The table below holds the mean nearest-neighbour distance and surface energy of 10 films with (001) faces that contain copper. All values were calculated with PET-OMat-S in UPET.

| crystal | crystal structure | film | mean nearest-neighbour distance (Å) | surface energy (J/m²) |
|---|---|---|---|---|
| Ba2CuO3(001) | Immm | 6.5 Å | 2.219 | 0.369 |
| Ni2Cu3(001) | C2/m | 4.0 Å | 2.425 | 2.389 |
| CuSe2(001) | Pa-3 | 6.1 Å | 2.430 | 0.111 |
| Co2Cu3(001) | Immm | 12.2 Å | 2.433 | 1.798 |
| Co2Cu(001) | P2/m | 18.5 Å | 2.444 | 1.671 |
| NiCu(001) | C2/m | 11.5 Å | 2.446 | 2.172 |
| AlCo2Cu2(001) | I4/mmm | 21.9 Å | 2.455 | 1.611 |
| CoCu2(001) | I4/mmm | 22.0 Å | 2.488 | 1.593 |
| Cu(001) | fcc | 3.6 Å | 2.499 | 1.623 |
| Cu2Pt(001) | I4/mmm | 14.7 Å | 2.567 | 1.638 |

No crystal in the table exceeds the mean nearest-neighbour distance of Cu2Pt(001) (2.567 Å), and none falls below that of Ba2CuO3(001) (2.219 Å). The values of surface energy and mean nearest-neighbour distance in the table appear unrelated.